**Computed mean nearest-neighbour distance and density of crystals that contain platinum**

For 12 crystals that contain platinum, mean nearest-neighbour distance and density were calculated with PBEsol in VASP. The table sums up what came out. Mean atomic mass is listed for reference only. It comes from the formula, not from the calculations.

\begin{tabular}{lrrrr}
\hline
crystal & structure & mean nearest-neighbour distance (Å) & density (g/cm³) & mean atomic mass (u) \\
\hline
PtIr9 & P-6m2 & 2.698 & 22.436 & 193 \\
NbPt4W6Mo & Pm & 2.677 & 18.420 & 173 \\
Pd5Pt3Mo4 & C2 & 2.704 & 14.179 & 125 \\
Hf2NiPtSn2 & R3m & 2.631 & 11.950 & 141 \\
Ga2CuPt & P4/mmm & 2.642 & 11.717 & 100 \\
Al4NiPtIr2 & Pm & 2.504 & 11.403 & 93 \\
MnNi6Pt & P4/mmm & 2.486 & 11.123 & 75 \\
HfVNiPt5Si8 & Pm & 2.411 & 10.459 & 93 \\
Pt2Te3Se & C2/m & 2.621 & 10.180 & 142 \\
Mg2PtSi & P6\_3/mmc & 2.640 & 6.741 & 68 \\
ZrPtSn2Se8 & C2/m & 2.586 & 6.348 & 96 \\
KPtF3 & cubic perovskite & 2.330 & 6.066 & 58 \\
\hline
\end{tabular}

Of all the crystals listed, Pd5Pt3Mo4 has the largest mean nearest-neighbour distance (2.704 Å) and KPtF3 the smallest (2.330 Å). In most cases a larger mean nearest-neighbour distance goes along with a higher density. Compare Mg2PtSi with Al4NiPtIr2: Mg2PtSi has the larger mean nearest-neighbour distance, 2.640 Å against 2.504 Å, and still its density is lower, 6.741 g/cm³ against 11.403 g/cm³. Likewise, ZrPtSn2Se8 has a larger mean nearest-neighbour distance than HfVNiPt5Si8 (2.586 Å against 2.411 Å), but a density that is lower (6.348 g/cm³ against 10.459 g/cm³). The mean nearest-neighbour distance hardly differs between PtIr9 (2.698 Å) and Pd5Pt3Mo4 (2.704 Å), while the density clearly does (22.436 g/cm³ and 14.179 g/cm³).